### Calculated longitudinal speed of sound, elastic constant C12 and transverse speed of sound of crystals of space group P6_3/m

Using UPET with PET-OMat-S, the longitudinal speed of sound, elastic constant C12 and transverse speed of sound were calculated for each of 9 crystals of space group P6_3/m, and the table records the results.

```json
[
  {"crystal": "Sn3N4", "longitudinal speed of sound (km/s)": 5.1, "C12 (GPa)": 99.39, "transverse speed of sound (km/s)": 2.27},
  {"crystal": "Si3Sb4", "longitudinal speed of sound (km/s)": 3.4, "C12 (GPa)": 25.96, "transverse speed of sound (km/s)": 1.51},
  {"crystal": "TlFe3Se3", "longitudinal speed of sound (km/s)": 2.4, "C12 (GPa)": 23.55, "transverse speed of sound (km/s)": 1.19},
  {"crystal": "Si3As4", "longitudinal speed of sound (km/s)": 4.5, "C12 (GPa)": 42.47, "transverse speed of sound (km/s)": 2.22},
  {"crystal": "Sn3P4", "longitudinal speed of sound (km/s)": 3.8, "C12 (GPa)": 33.13, "transverse speed of sound (km/s)": 1.92},
  {"crystal": "Si3P4", "longitudinal speed of sound (km/s)": 7.2, "C12 (GPa)": 64.52, "transverse speed of sound (km/s)": 3.69},
  {"crystal": "Sr3AlN3", "longitudinal speed of sound (km/s)": 5.0, "C12 (GPa)": 24.31, "transverse speed of sound (km/s)": 2.91},
  {"crystal": "Sr3GaN3", "longitudinal speed of sound (km/s)": 4.9, "C12 (GPa)": 28.01, "transverse speed of sound (km/s)": 2.88},
  {"crystal": "Si3N4", "longitudinal speed of sound (km/s)": 11.1, "C12 (GPa)": 174.87, "transverse speed of sound (km/s)": 6.13}
]
```

Of all entries, Si3N4 had the highest elastic constant C12 (174.87 GPa) and TlFe3Se3 the lowest elastic constant C12 (23.55 GPa). When the crystals were compared by longitudinal speed of sound and by elastic constant C12, a higher longitudinal speed of sound was mostly matched by a higher elastic constant C12. One exception was Sr3AlN3. Its longitudinal speed of sound of 5.0 km/s was higher than the 3.8 km/s of Sn3P4, but its elastic constant C12 of 24.31 GPa was lower than the 33.13 GPa of Sn3P4. With a longitudinal speed of sound of 5.1 km/s, Sn3N4 was close to Sr3AlN3 at 5.0 km/s. Their elastic constants C12, however, were clearly apart, at 99.39 GPa and 24.31 GPa. Taking only the 4 crystals that contain nitrogen, we obtained a mean elastic constant C12 of 81.64 GPa, compared with 37.93 GPa for all others.